Calculated values of maximum zone-centre phonon frequency without LO shift and mean nearest-neighbour distance for 18 crystals that contain lanthanum follow. Method: MACE-MPA-0, program: MACE. The mean atomic mass is derived from the composition alone, not from the calculations.

```
crystal	max. phonon at Γ, no LO shift (cm⁻¹)	mean nearest-neighbour distance (Å)	mean atomic mass (u)
LaYH6O6 (P-6)	3685.87	1.1933	23.6
LaScB4C4 (P4/m)	1365.00	1.7582	27.5
LaBO3 (P2_1/m)	1229.71	1.5873	39.5
LaSnB12 (P4/mmm)	1211.40	1.8786	27.7
LiLaTi2O6 (I-42m)	808.48	2.0637	33.8
RbLaZr2O6 (Amm2)	750.21	2.2067	50.3
KLaZrHfO6 (I-4)	737.60	2.2008	54.4
NaLaSn2O6 (P4/mmm)	732.41	2.1961	49.5
Sr2LaZrO6 (Fm-3m)	729.46	2.3185	50.1
La2TiFeO6 (Amm2)	717.89	1.9551	47.8
LaLuSc2O6 (R32)	661.53	2.1233	50.0
LaYMgO4 (Aem2)	635.83	2.1154	45.2
Ba2Na3LaO6 (P4/mmm)	563.34	2.3051	48.2
La3LuO6 (Cm)	513.50	2.2999	68.8
LaCoP3 (C2/m)	460.31	2.2819	58.2
Cs2La2Sb2O (Imm2)	407.03	2.8901	114.7
La2PdPtSi4 (Amm2)	342.72	2.6304	86.5
LaIn3 (Cu3Au type)	132.57	3.3892	120.8
```

Of all entries, LaYH6O6 reaches the highest maximum zone-centre phonon frequency without LO shift (3685.87 cm⁻¹), while LaIn3 has the lowest (132.57 cm⁻¹). As a rule, the entries with larger mean nearest-neighbour distances show lower maximum zone-centre phonon frequencies without LO shift. The trend breaks for RbLaZr2O6 and La2TiFeO6. Although the mean nearest-neighbour distance of RbLaZr2O6 is larger, at 2.2067 Å against 1.9551 Å, its maximum zone-centre phonon frequency without LO shift of 750.21 cm⁻¹ is higher than the 717.89 cm⁻¹ of La2TiFeO6.